## Table of crystals of space group R-3m with band gaps

For 16 crystals of space group R-3m I calculated the band gaps with GLLB-SC, using GPAW, and collected the results in the table below. The crystal structures were relaxed beforehand with PBEsol, not with the method used for these values. The mean atomic mass isn't a calculated result. It follows directly from the chemical formula.

```
crystal   band gap (eV)  mean atomic mass (u)
ZnSiN2              3.9                  30.4
Ba2PCl              2.8                  85.3
CdPtF6              4.2                  52.7
YTlTe2              1.1                 137.1
Si3Ge3N8            4.5                  29.6
BaBeTe2             1.6                 100.4
LiAlO2             10.2                  16.5
Sr2BN2Cl            5.2                  41.6
TlPF6               9.5                  43.7
NaSbSe2             1.4                  75.7
Pb2TeS              1.1                 143.5
ZrSn3S8             1.7                  58.7
CaHgO2              4.4                  68.2
B                   1.8                  10.8
HfSnO4              4.3                  60.2
GaInN2              1.6                  53.1
```

On the whole, mean atomic mass and band gap move in opposite directions here. Where the mean atomic mass is higher, the band gap is usually smaller. TlPF6 and B go against the trend. The mean atomic mass is higher for TlPF6 (43.7 u versus 10.8 u), but the band gap of TlPF6 (9.5 eV) is larger than that of B (1.8 eV). A further case is Ba2PCl against GaInN2. With 85.3 u against 53.1 u, Ba2PCl has the higher mean atomic mass, but its band gap is larger: 2.8 eV against 1.6 eV.